**Crystals with the antifluorite structure that contain silicon: calculated maximum zone-centre phonon frequency without LO shift, volume per atom, minimum optical phonon frequency and formation energy**

Listed below are the maximum zone-centre phonon frequency without LO shift, volume per atom, minimum optical phonon frequency and formation energy of 6 crystals with the antifluorite structure that contain silicon, as calculated using PET-OMAD-S and the UPET 0.3.1 code.

```
crystal	max. phonon at Γ, no LO shift (cm⁻¹)	volume per atom (Å³)	min. optical phonon at Γ (cm⁻¹)	formation energy (eV/atom)
Be2Si	462.84	12.15	365.4	0.22
Mg2Si	278.73	21.06	256.1	-0.16
Pd2Si	320.29	15.03	195.7	-0.70
Ca2Si	221.58	29.64	186.7	-0.47
Zn2Si	233.12	16.39	132.8	0.10
Cd2Si	180.18	21.47	104.2	0.19
```

For most of the crystals, a larger volume per atom goes together with a lower maximum zone-centre phonon frequency without LO shift. One departure from the trend involves Mg2Si and Zn2Si: Mg2Si has the larger volume per atom of the two (21.06 Å³ versus 16.39 Å³) but the higher maximum zone-centre phonon frequency without LO shift (278.73 cm⁻¹ versus 233.12 cm⁻¹). The volume per atom is largest for Ca2Si (29.64 Å³) and smallest for Be2Si (12.15 Å³). Along the series Be2Si 12.15 Å³, Mg2Si 21.06 Å³, Ca2Si 29.64 Å³, in which a single element is replaced by its heavier congener, the volume per atom rises monotonically.